Formation energy, maximum zone-centre phonon frequency without LO shift, minimum optical phonon frequency and volume per atom of crystals that contain ruthenium

SevenNet-0 calculations in SevenNet give the formation energy, maximum zone-centre phonon frequency without LO shift, minimum optical phonon frequency and volume per atom of the 9 crystals that contain ruthenium listed here.

```json
[
  {"crystal": "Ni2Pt12Ru", "structure": "I4/m", "formation energy (eV/atom)": 0.00, "max. phonon at Γ, no LO shift (cm⁻¹)": 165.0, "min. optical phonon at Γ (cm⁻¹)": 56.30, "volume per atom (Å³)": 14.979},
  {"crystal": "Ba2ZrRuO6", "structure": "Fm-3m", "formation energy (eV/atom)": -2.53, "max. phonon at Γ, no LO shift (cm⁻¹)": 736.4, "min. optical phonon at Γ (cm⁻¹)": 99.02, "volume per atom (Å³)": 14.320},
  {"crystal": "HfRuN2", "structure": "P-6m2", "formation energy (eV/atom)": -0.48, "max. phonon at Γ, no LO shift (cm⁻¹)": 587.7, "min. optical phonon at Γ (cm⁻¹)": -370.30, "volume per atom (Å³)": 11.061},
  {"crystal": "Ru11Mo", "structure": "Pmm2", "formation energy (eV/atom)": 0.00, "max. phonon at Γ, no LO shift (cm⁻¹)": 240.4, "min. optical phonon at Γ (cm⁻¹)": -114.57, "volume per atom (Å³)": 14.167},
  {"crystal": "TiAlCoRu", "structure": "F-43m", "formation energy (eV/atom)": -0.75, "max. phonon at Γ, no LO shift (cm⁻¹)": 272.7, "min. optical phonon at Γ (cm⁻¹)": 114.70, "volume per atom (Å³)": 13.417},
  {"crystal": "Al4CoAgRu2", "structure": "R-3m", "formation energy (eV/atom)": -0.51, "max. phonon at Γ, no LO shift (cm⁻¹)": 311.7, "min. optical phonon at Γ (cm⁻¹)": 92.45, "volume per atom (Å³)": 13.696},
  {"crystal": "Nb2CuRu", "structure": "Cmmm", "formation energy (eV/atom)": 0.04, "max. phonon at Γ, no LO shift (cm⁻¹)": 215.0, "min. optical phonon at Γ (cm⁻¹)": 18.72, "volume per atom (Å³)": 15.854},
  {"crystal": "Au4Ru", "structure": "R-3m", "formation energy (eV/atom)": 0.22, "max. phonon at Γ, no LO shift (cm⁻¹)": 281.1, "min. optical phonon at Γ (cm⁻¹)": 20.00, "volume per atom (Å³)": 17.098},
  {"crystal": "NbIrRu2", "structure": "Heusler", "formation energy (eV/atom)": -0.25, "max. phonon at Γ, no LO shift (cm⁻¹)": 141.6, "min. optical phonon at Γ (cm⁻¹)": 97.36, "volume per atom (Å³)": 14.869}
]
```

The volume per atom is largest for Au4Ru and smallest for HfRuN2, at 17.098 Å³ and 11.061 Å³. The formation energy mostly rises with the volume per atom: a larger volume per atom tends to mean a higher formation energy. Compare Ba2ZrRuO6 with HfRuN2: volume per atom 14.320 Å³ against 11.061 Å³, formation energy -2.53 eV/atom against -0.48 eV/atom. The volume per atom of Ba2ZrRuO6 is larger, and still its formation energy is lower. Ba2ZrRuO6 and Ru11Mo have nearly the same volume per atom, 14.320 Å³ and 14.167 Å³, but clearly different formation energies, -2.53 eV/atom and 0.00 eV/atom.

A phonon frequency given here as negative is imaginary. The structure in question is therefore not stable in this form.